The table below summarises the surface energy and band gap of 10 films with (001) faces that contain oxygen. All values were obtained from PBEsol calculations performed in VASP 6.6.1.

| crystal | crystal structure | film | surface energy (J/m²) | band gap (eV) |
|---|---|---|---|---|
| Ta2ZnO6(001) | C2 | 17.5 Å | 1.331 | 3.88 |
| Ba2PbO4(001) | I4/mmm | 6.6 Å | 0.598 | 1.59 |
| Ti2O3(001) | Pnma | 8.1 Å | 2.069 | 0.00 |
| LuNbO4(001) | P2/c | 7.8 Å | 1.018 | 3.49 |
| MgSn2O5(001) | Cmcm | 5.1 Å | 1.918 | 0.21 |
| Ba2ZrO4(001) | I4/mmm | 6.7 Å | 0.580 | 2.74 |
| NbGaO4(001) | P2/c | 12.4 Å | 1.337 | 2.63 |
| CoO(001) | rock salt | 16.7 Å | 0.606 | 0.00 |
| Al2Ga2SiO8(001) | C2/m | 22.4 Å | 1.597 | 1.76 |
| AgIO4(001) | I4_1/a | 8.8 Å | 0.205 | 0.00 |

The highest surface energy in the table belongs to Ti2O3(001) (2.069 J/m²), and the lowest to AgIO4(001) (0.205 J/m²). The data provide no clear evidence of a correlation between the band gap and the surface energy.